For 13 films with (10-10) faces, the work function and density of states near the Fermi level were computed at the r2SCAN level with VASP. The table gives the results. The crystal structures had been relaxed with PBEsol before these calculations.

| crystal | crystal structure | film | work function (eV) | DOS within 0.2 eV of the Fermi level (states/eV per atom) |
|---|---|---|---|---|
| CuAuSb2(10-10) | P-3m1 | 7.4 Å | 4.40 | 0.25 |
| Al5Ru3Ge(10-10) | – | 15 Å, Ge at the surface | 4.63 | 0.56 |
| Nb2C(10-10) | CdI2 type | 5.4 Å | 3.32 | 0.95 |
| TiNbC2(10-10) | R-3m | 4.5 Å | 4.16 | 0.65 |
| HfRe2(10-10) | P6_3/mmc | 4.5 Å | 4.13 | 1.37 |
| Re(10-10) | hcp | 11.9 Å | 4.69 | 0.80 |
| NiBi(10-10) | NiAs type | 3.6 Å | 4.64 | 1.21 |
| LaInPd2(10-10) | P6_3/mmc | 8.0 Å | 3.31 | 0.61 |
| CoCuSn2(10-10) | P-3m1 | 10.3 Å | 4.35 | 0.68 |
| VMoN2(10-10) | P-3m1 | 9.6 Å | 4.31 | 0.47 |
| CoPdSn2(10-10) | P-3m1 | 6.8 Å | 4.19 | 0.62 |
| HfTa2N3(10-10) | – | 8 Å, Hf at the surface | 4.01 | 0.31 |
| Al3CoNi2(10-10) | P-3m1 | 7.0 Å | 4.48 | 0.56 |

No crystal in the table exceeds the density of states near the Fermi level of HfRe2(10-10), and none falls below that of CuAuSb2(10-10). Across the table, the work function and the density of states near the Fermi level vary without a clear connection. For Al5Ru3Ge(10-10) the work function is 4.63 eV and the density of states near the Fermi level 0.56 states/eV per atom. For NiBi(10-10) the values are 4.64 eV and 1.21 states/eV per atom, close in the first and clearly different in the second.